### Calculated lattice parameter a and formation energy of crystals of space group P-31c that contain oxygen

For 10 crystals of space group P-31c that contain oxygen, the lattice parameter a and formation energy have been calculated with PBE+U, using VASP. The results are collected in the table below.

| crystal | a (Å) | formation energy (eV/atom) |
|---|---|---|
| LaCrTeO6 | 5.240 | -2.557 |
| TmCrTeO6 | 5.170 | -2.553 |
| ErCrTeO6 | 5.176 | -2.550 |
| NdCrTeO6 | 5.226 | -2.517 |
| YFeTeO6 | 5.209 | -2.350 |
| Li2Cr2Al2O7 | 4.958 | -2.313 |
| Li2Fe2B2O7 | 4.916 | -2.218 |
| K2Co2B2O7 | 5.143 | -2.060 |
| Na2Co2B2O7 | 5.005 | -2.006 |
| Li2Ni2B2O7 | 4.833 | -1.882 |

Of the crystals in the table, Li2Ni2B2O7 has the highest formation energy, at -1.882 eV/atom, and LaCrTeO6 the lowest, at -2.557 eV/atom. A higher formation energy is, for the most part, accompanied by a smaller lattice parameter a. The comparison of NdCrTeO6 with TmCrTeO6 runs against this tendency. Although the formation energy of NdCrTeO6 is higher, at -2.517 eV/atom compared with -2.553 eV/atom, its lattice parameter a of 5.226 Å is larger than the 5.170 Å of TmCrTeO6. The 4 crystals that contain boron have a mean formation energy of -2.042 eV/atom, compared with -2.473 eV/atom for the others.